### Densities of states near the Fermi level of crystals of four elements

The table lists densities of states near the Fermi level for 11 crystals of four elements, calculated with PBEsol in GPAW. All geometries come from an earlier relaxation with LDA. Unlike the other columns, mean atomic mass needs no calculation beyond the formula. Calculations of this kind leave open whether all these crystals can be made. Some exist only on paper.

| crystal | DOS within 0.2 eV of the Fermi level (states/eV per atom) | mean atomic mass (u) |
|---|---|---|
| ScZrInCo2 (Cmmm) | 1.00 | 74 |
| AlSiGeO6 (P2) | 0.74 | 25 |
| TaVCrC (P-3m1) | 0.73 | 74 |
| Ni2PdPtO4 (C2/m) | 0.66 | 60 |
| K2TaBiS6 (P4/mmm) | 0.50 | 66 |
| Zr2HfWSi4 (Pm) | 0.49 | 82 |
| InGeSbTe4 (I-4m2) | 0.40 | 117 |
| Cs2TlNiF6 (Fm-3m) | 0.22 | 64 |
| Cu2Ag2PCl (P4mm) | 0.15 | 68 |
| Cu2Ag2PI (P4mm) | 0.13 | 83 |
| TaNbVN3 (P3m1) | 0.12 | 61 |

Density of states near the Fermi level ranges from 0.12 states/eV per atom for TaNbVN3 to 1.00 states/eV per atom for ScZrInCo2. Here the density of states near the Fermi level says little about the mean atomic mass.